The table below lists the mean nearest-neighbour distance and density of 9 crystals of four elements, calculated at the r2SCAN level with the unnamed plane-wave code. The mean atomic mass requires no calculation, as it is fixed by the chemical formula.

```
crystal     structure  mean nearest-neighbour distance (Å)  density (g/cm³)  mean atomic mass (u)
PdPt5Si5Ge         Pm                                 2.44           12.153                107.91
AlGaIn4As6       P3m1                                 2.56            5.237                 83.79
Ti6AlSiC4       P-6m2                                 2.22            4.380                 32.53
SrCaSn2O6      P4/mmm                                 2.18            5.815                 46.11
InBSbN            R3m                                 1.89            6.263                 65.35
AlGa3Bi3P        Pmm2                                 2.62            6.460                111.76
BaSrSbCl       P4/mmm                                 3.33            4.267                 95.54
GaCu4AsO8       I-4m2                                 1.82            5.729                 37.63
HfTiSi3Ge          C2                                 2.61            6.862                 63.87
```

The largest mean nearest-neighbour distance in the table is found for BaSrSbCl, at 3.33 Å, and the smallest for GaCu4AsO8, at 1.82 Å. Across the table, the mean atomic mass generally follows the mean nearest-neighbour distance: where the mean nearest-neighbour distance is larger, the mean atomic mass is usually higher too. For Ti6AlSiC4 and InBSbN the tendency does not hold. With 2.22 Å, the mean nearest-neighbour distance of Ti6AlSiC4 is larger than the 1.89 Å of InBSbN, yet its mean atomic mass, 32.53 u, is lower than 65.35 u. A further exception concerns HfTiSi3Ge and PdPt5Si5Ge: although HfTiSi3Ge has the larger mean nearest-neighbour distance (2.61 Å against 2.44 Å), its mean atomic mass of 63.87 u is lower than the 107.91 u found for PdPt5Si5Ge.